Minimum direct gaps of crystals that contain lead, a worked exercise

Consider the following 11 crystals that contain lead. Their minimum direct gaps were calculated using GPAW 26.7.0 at the HSE06@PBE level, and the results are given in the table. All geometries were taken from earlier relaxations with PBE. The mean atomic mass is simply worked out from the formula, and so stands apart from the calculated values.

```
crystal      structure  mean atomic mass (u)  minimum direct gap (eV)
GePbB2O6           R-3                  39.7                     5.65
Ca3PbF8           Cmmm                  40.0                     6.45
HfAl2PbO6       P4/mmm                  53.6                     4.09
SiGePbS6            P2                  55.6                     1.00
Sr2HfPbO6         I4/m                  65.7                     3.78
SrHf2PbO6         Amm2                  74.8                     5.01
ZnPbSeS            R3m                  95.9                     2.20
SrAl4PbTe8        P422                 101.7                     2.27
Cs2GePbI6       P4/mmm                 130.7                     1.27
MgPb4Te2Se3         Cm                 134.5                     1.34
Pb6Se5S           C2/m                 139.2                     0.80
```

Of all the crystals listed, Ca3PbF8 has the largest minimum direct gap (6.45 eV) and Pb6Se5S the smallest (0.80 eV). The mean atomic mass and the minimum direct gap broadly move in opposite directions: the crystals with a higher mean atomic mass are, for the most part, those with a smaller minimum direct gap. Compare SrAl4PbTe8 with SiGePbS6: SrAl4PbTe8 has the higher mean atomic mass, 101.7 u as against 55.6 u, and yet its minimum direct gap (2.27 eV) is larger than that of SiGePbS6 (1.00 eV).